**Crystals that contain phosphorus, calculated formation energy and effective hole mass**

The table below lists the formation energy and effective hole mass of 11 crystals that contain phosphorus, as calculated with revPBE in SIESTA. It should be noted that the mean atomic mass is taken from the formula rather than from the calculations.

\begin{tabular}{lrrrr}
\hline
crystal & structure & mean atomic mass (u) & formation energy (eV/atom) & hole mass (mₑ) \\
\hline
AlGa2AsP2 & Imm2 & 50.55 & -0.46 & 0.20 \\
HfP2S6 & Fdd2 & 48.09 & -0.75 & 1.75 \\
Al6GaP7 & R3m & 32.03 & -0.62 & 0.35 \\
InAgPCl & P3m1 & 72.28 & -0.39 & 0.20 \\
Al3As2P & Imm2 & 43.63 & -0.55 & 0.26 \\
ZrP2S6 & Fdd2 & 38.39 & -0.75 & 1.80 \\
Al3As2P & P3m1 & 43.63 & -0.55 & 0.27 \\
BPC2 & Pmm2 & 16.45 & 0.19 & 0.25 \\
AlGa5P6 & Cm & 46.79 & -0.46 & 0.27 \\
LaCuPCl & R3m & 67.22 & -0.93 & 1.60 \\
Ga2InAsP2 & Imm2 & 65.19 & -0.33 & 0.09 \\
\hline
\end{tabular}

In this set, the formation energy is highest for BPC2 and lowest for LaCuPCl, with values of 0.19 eV/atom and −0.93 eV/atom. For most entries, a larger effective hole mass is accompanied by a lower formation energy. This does not hold for ZrP2S6 and LaCuPCl. The effective hole mass of ZrP2S6 is larger (1.80 mₑ against 1.60 mₑ), but its formation energy is higher (−0.75 eV/atom against −0.93 eV/atom).